# Isotopically pure lattice thermal conductivity at 300 K and density of crystals of three elements

In the table below, 12 crystals of three elements are listed together with their isotopically pure lattice thermal conductivity at 300 K and density, which were calculated with PBEsol using VASP 6.6.1. Unlike the other columns, the mean atomic mass was not calculated but derived from the formula.

| crystal | structure | lattice thermal conductivity at 300 K, single isotopes (W/(m K)) | density (g/cm³) | mean atomic mass (u) |
|---|---|---|---|---|
| BaPdTe | I4_1md | 2.25 | 7.3 | 124 |
| Sr2HgN2 | I4/mmm | 6.78 | 6.7 | 81 |
| AlSiP | R3m | 64.56 | 2.3 | 29 |
| Mg3ZnS4 | P-43m | 15.48 | 2.6 | 33 |
| Ga8AsN7 | P3m1 | 49.92 | 6.1 | 46 |
| ScGa5N6 | P-4m2 | 80.39 | 5.6 | 40 |
| Cs2GeCl6 | Fm-3m | 0.53 | 3.4 | 61 |
| Li2CuSb | F-43m | 4.48 | 5.4 | 50 |
| K3IO | Pm-3m | 0.72 | 3.0 | 52 |
| Cd3Se2S | P3m1 | 5.86 | 5.4 | 88 |
| Mg3ZnO4 | Cmmm | 18.88 | 4.5 | 25 |
| Al5GaP6 | P-4m2 | 42.28 | 2.6 | 33 |

- The lowest isotopically pure lattice thermal conductivity at 300 K is obtained for Cs2GeCl6, with 0.53 W/(m K), and the highest for ScGa5N6, with 80.39 W/(m K).
- For most entries, a higher mean atomic mass is accompanied by a lower isotopically pure lattice thermal conductivity at 300 K.
- ScGa5N6 and Mg3ZnO4 run against this tendency. Although ScGa5N6 has the higher mean atomic mass (40 u, compared with 25 u for Mg3ZnO4), its isotopically pure lattice thermal conductivity at 300 K of 80.39 W/(m K) is higher than the 18.88 W/(m K) of Mg3ZnO4.